# The minimum direct gap and reflectance at 589 nm of crystals that contain sulfur

The table below lists the minimum direct gap and reflectance at 589 nm of 14 crystals that contain sulfur, calculated with HSE06 in VASP 6.6.1.

```
crystal             minimum direct gap (eV)  reflectance at 589 nm (%)
MgGe2SeS2 (I4/mmm)                      0.9                      50.98
ScAg2AsS4 (P2/m)                        1.5                      40.58
ScAg2SbS4 (P2/m)                        1.6                      39.33
MgSn2SeS2 (I4/mmm)                      1.1                      37.99
CuSiBiS (R3m)                           1.1                      34.28
MgPb2SeS2 (I4/mmm)                      1.8                      33.67
ScAg2BiS4 (P2/m)                        2.2                      30.69
CaAg2S2 (P-3m1)                         1.9                      19.88
ScInAg2S4 (P2/m)                        2.6                      18.71
AlCuS2 (P6_3/mmc)                       2.8                      18.04
ZnS (P6_3mc)                            3.3                      15.45
Mg5HgSe2S4 (P3m1)                       2.2                      14.59
BeS (P4_2/mnm)                          4.9                      14.46
Mg2GaAgS4 (I-42m)                       3.4                      14.03
```

Of the crystals in the table, MgGe2SeS2 has the highest reflectance at 589 nm, 50.98 %, and Mg2GaAgS4 the lowest, 14.03 %. In most cases, a crystal with a larger minimum direct gap has a lower reflectance at 589 nm, though this should be read as a tendency rather than a strict rule. ScAg2SbS4 is one case that doesn't fit. Its minimum direct gap of 1.6 eV is larger than the 1.1 eV of CuSiBiS. Its reflectance at 589 nm of 39.33 % is higher than the 34.28 % of CuSiBiS. The crystals AlCuS2 and Mg5HgSe2S4 also go against the tendency. With 2.8 eV against 2.2 eV, AlCuS2 has the larger minimum direct gap of the two, but its reflectance at 589 nm (18.04 %) is higher than the 14.59 % of Mg5HgSe2S4. In the series MgGe2SeS2 50.98 %, MgSn2SeS2 37.99 %, MgPb2SeS2 33.67 %, only one element changes, moving down a group of the periodic table, and the reflectance at 589 nm falls at every step.